## Table of electron affinity and minimum direct gap for films with (111) faces that contain silicon

This table covers 6 films with (111) faces that contain silicon. Its columns give the electron affinity and minimum direct gap. The numbers come from PBE calculations run in GPAW.

```
crystal     crystal structure                               film  electron affinity (eV)  minimum direct gap (eV)
Si3F(111)                   –   10 Å, H-capped, F at the surface                    5.72                      1.3
Si3Br(111)                  –  10 Å, H-capped, Br at the surface                    4.46                      1.4
Si4F(111)                   –   13 Å, H-capped, F at the surface                    5.78                      1.5
Si3Cl(111)                  –  10 Å, H-capped, Cl at the surface                    4.81                      1.5
Si3H(111)                   –   10 Å, H-capped, H at the surface                    3.69                      1.7
Si(111)               diamond                    6.3 Å, H-capped                    3.50                      1.9
```

The minimum direct gap and the electron affinity tend to move in opposite directions. Where the minimum direct gap is larger, the electron affinity is usually smaller. A few crystals may not follow this. The trend has exceptions, and Si4F(111) and Si3Br(111) are one example. Si4F(111) has a larger minimum direct gap than Si3Br(111) (1.5 eV versus 1.4 eV). Still, the electron affinity of Si4F(111) is larger (5.78 eV versus 4.46 eV).